All the values in the table below come from calculations, not measurements: r2SCAN+D3(BJ) in the unnamed plane-wave code was used to work out the band gap and lattice parameter a of 12 crystals of space group P-4m2.

| crystal | band gap (eV) | a (Å) |
|---|---|---|
| Zr3HfSe8 | 0.71 | 4.60 |
| Zr3HfS8 | 1.17 | 4.38 |
| GaAlSb2 | 0.78 | 4.33 |
| Mg2SeS | 3.53 | 4.08 |
| Ga3AlAs4 | 1.39 | 3.99 |
| Al2AsP | 1.57 | 3.93 |
| Ga2AsP | 1.52 | 3.91 |
| AlGa7P8 | 1.79 | 3.84 |
| Zr3HfO8 | 4.71 | 3.59 |
| ScTaO4 | 3.07 | 3.48 |
| InAlN2 | 1.58 | 3.28 |
| MgZnO2 | 2.56 | 3.23 |

Of the crystals in the table, Zr3HfO8 has the largest band gap, at 4.71 eV, and Zr3HfSe8 has the smallest, at 0.71 eV. In most cases, a crystal whose lattice parameter a is larger has a smaller band gap.

Compare Mg2SeS with InAlN2. Although Mg2SeS has the larger lattice parameter a of the two (4.08 Å and 3.28 Å), its band gap of 3.53 eV is larger than the 1.58 eV of InAlN2. We see this again for Zr3HfO8 and MgZnO2. Here Zr3HfO8 has the larger lattice parameter a, 3.59 Å compared with 3.23 Å for MgZnO2. Even so, its band gap is larger, at 4.71 eV as opposed to 2.56 eV. Splitting the table in two is useful here: the 3 crystals that contain oxygen average 3.45 eV in band gap, and the others average 1.56 eV.